Table of change in volume per atom, maximum atomic spin moment and gap between filled and empty levels, point defects in crystals that contain chlorine

For 8 point defects in crystals that contain chlorine, change in volume per atom, maximum atomic spin moment and gap between filled and empty levels were computed. The method was r2SCAN, and the program was VASP. The table shows the results.

<table>
<tr><th>crystal</th><th>crystal structure</th><th>defect</th><th>change in volume (%)</th><th>max. spin moment of an atom (μB)</th><th>gap between filled and empty levels (eV)</th></tr>
<tr><td>ZrBN2Cl</td><td>I-4m2</td><td>C-doped, cell of 25 atoms</td><td>1.448</td><td>0.3</td><td>1.352</td></tr>
<tr><td>PbCl2</td><td>Pnma</td><td>12.5% Sb</td><td>2.992</td><td>0.4</td><td>1.244</td></tr>
<tr><td>KFeCl4</td><td>P2_1/c</td><td>Se-doped, cell of 24 atoms</td><td>-0.085</td><td>3.9</td><td>0.873</td></tr>
<tr><td>CsNiCl3</td><td>P6_3/mmc</td><td>16.7% Cu</td><td>0.437</td><td>1.6</td><td>0.792</td></tr>
<tr><td>PbClF</td><td>P4/nmm</td><td>Se-doped, cell of 24 atoms</td><td>1.182</td><td>0.5</td><td>0.711</td></tr>
<tr><td>NaAgCl2</td><td>P3m1</td><td>11.1% Cd</td><td>1.351</td><td>0.3</td><td>0.112</td></tr>
<tr><td>KCl</td><td>rock salt</td><td>12.5% O</td><td>-3.744</td><td>0.8</td><td>0.000</td></tr>
<tr><td>LaClO</td><td>P4/nmm</td><td>Te-doped, cell of 24 atoms</td><td>4.456</td><td>0.4</td><td>0.000</td></tr>
</table>

Sorted by maximum atomic spin moment, the crystals show a mostly falling change in volume per atom. A crystal with a larger maximum atomic spin moment usually has a smaller change in volume per atom. PbCl2 with 12.5% Sb and NaAgCl2 with 11.1% Cd break the trend. The maximum atomic spin moment is larger for PbCl2 with 12.5% Sb (0.4 μB) than for NaAgCl2 with 11.1% Cd (0.3 μB). The change in volume per atom is larger for PbCl2 with 12.5% Sb (2.992 %) than for NaAgCl2 with 11.1% Cd (1.351 %). Te-doped LaClO has the largest change in volume per atom in the table, 4.456 %. The smallest change in volume per atom belongs to KCl with 12.5% O, with -3.744 %.